## Films with (11-20) faces: mean nearest-neighbour distance, density of states near the Fermi level and work function

We have now calculated the mean nearest-neighbour distance, density of states near the Fermi level and work function for 17 films with (11-20) faces, using PBEsol in VASP 6.6.1, and the results are collected in the table.

```
crystal,crystal structure,film,mean nearest-neighbour distance (Å),DOS within 0.2 eV of the Fermi level (states/eV per atom),work function (eV)
BaGaAg2(11-20),R-3m,4.6 Å,2.80,0.82,3.14
Ti2O(11-20),CdI2 type,7.4 Å,2.01,0.87,3.19
ZrVC2(11-20),R-3m,7.8 Å,2.06,0.37,3.67
Li2CdGe2Sn(11-20),R3m,8.9 Å,2.68,0.22,4.05
HfMoN2(11-20),P-6m2,8.8 Å,2.11,0.44,4.06
Al5Ag2(11-20),R-3m,7.2 Å,2.72,0.35,4.09
Mg2ZnNiSn2(11-20),R3m,6.5 Å,2.60,0.50,4.16
TaSiC2(11-20),P3m1,6.4 Å,1.89,0.28,4.18
TaMoC2(11-20),P-6m2,7.4 Å,2.10,0.61,4.22
TaNbCN(11-20),P3m1,7.5 Å,2.10,0.66,4.24
GaInSbN(11-20),R3m,9.7 Å,2.15,0.12,4.30
Sb(11-20),R-3m,8.7 Å,2.87,0.24,4.31
ScCu2IN2(11-20),P-6m2,8.1 Å,2.08,0.63,4.41
InPdSn2(11-20),P-3m1,4.5 Å,2.70,0.52,4.43
WN(11-20),WC type,11.4 Å,2.14,0.51,4.53
NiRu(11-20),R-3m,7.8 Å,2.46,1.81,4.65
TaB2(11-20),P6/mmm,6.2 Å,1.98,0.21,4.88
```

None of the other crystals reaches the work function of TaB2(11-20), which is 4.88 eV, and none goes below that of BaGaAg2(11-20), which is 3.14 eV. The density of states near the Fermi level and the work function don't seem to be connected in any clear way here.